The table collects LDA results from GPAW 26.7.0 with local orbitals for the band gaps of 11 crystals of space group I-4. The structures come from a prior relaxation with PBEsol. Unlike the other columns, the mean atomic mass comes directly from the formula rather than from the calculations.

| crystal | mean atomic mass (u) | band gap (eV) |
|---|---|---|
| CaGaInTe4 | 105 | 0.636 |
| MgGaInTe4 | 103 | 1.080 |
| MgAg2SiTe4 | 97 | 0.692 |
| MgAg2SiSe4 | 73 | 0.891 |
| Al2CdSe4 | 69 | 1.942 |
| AgAuRe2O8 | 67 | 0.943 |
| MgAg2SiS4 | 50 | 1.581 |
| MgAg2SiO4 | 42 | 0.559 |
| GaPO4 | 27 | 4.957 |
| AlPO4 | 20 | 5.987 |
| BPO4 | 18 | 7.702 |

Crystals with a higher mean atomic mass tend to have a smaller band gap, although the trend is not strict. Compared with MgAg2SiO4, MgGaInTe4 has a higher mean atomic mass (103 u against 42 u) but a larger band gap (1.080 eV against 0.559 eV), contrary to the trend. The largest band gap belongs to BPO4, with 7.702 eV. At the other end, the band gap of MgAg2SiO4 is smallest, with 0.559 eV.